We calculated the shear modulus, transverse speed of sound, mean nearest-neighbour distance and Poisson's ratio of 11 crystals of three elements. The method was EAM. The calculations ran in LAMMPS 22 Jul 2025.

| crystal | structure | shear modulus (GPa) | transverse speed of sound (km/s) | mean nearest-neighbour distance (Å) | Poisson's ratio |
|---|---|---|---|---|---|
| Ni2PdPt | Pmm2 | 37 | 1.7 | 2.56 | 0.41 |
| CoCu6Ag | P4/mmm | 29 | 1.8 | 2.56 | 0.38 |
| Fe2NiPt | Pmmm | 43 | 1.8 | 2.50 | 0.38 |
| CoNiPt | P4/nmm | 56 | 2.0 | 2.50 | 0.37 |
| Al2Ni5Pt | I4/mmm | 41 | 2.1 | 2.59 | 0.36 |
| FeCo2Pd3 | Pmm2 | 56 | 2.3 | 2.59 | 0.36 |
| FeCoPd2 | P4/mmm | 59 | 2.4 | 2.64 | 0.36 |
| CoNi2Pd | P4/mmm | 56 | 2.4 | 2.52 | 0.34 |
| Ta4WMo5 | P4/mmm | 96 | 2.6 | 2.77 | 0.32 |
| AlW2Mo | Imm2 | 92 | 2.7 | 2.72 | 0.33 |
| Al8CoNi3 | Pm-3m | 34 | 2.8 | 2.43 | 0.36 |

As a rule, a higher shear modulus goes with a larger mean nearest-neighbour distance in this table. The tendency does not hold for Fe2NiPt and CoCu6Ag. The shear modulus of Fe2NiPt is 43 GPa, that of CoCu6Ag is 29 GPa. The mean nearest-neighbour distance of Fe2NiPt is 2.50 Å, that of CoCu6Ag is 2.56 Å, so it is smaller for Fe2NiPt. CoNiPt and Ni2PdPt also depart from the tendency: CoNiPt has the higher shear modulus (56 GPa against 37 GPa), yet its mean nearest-neighbour distance is smaller (2.50 Å against 2.56 Å).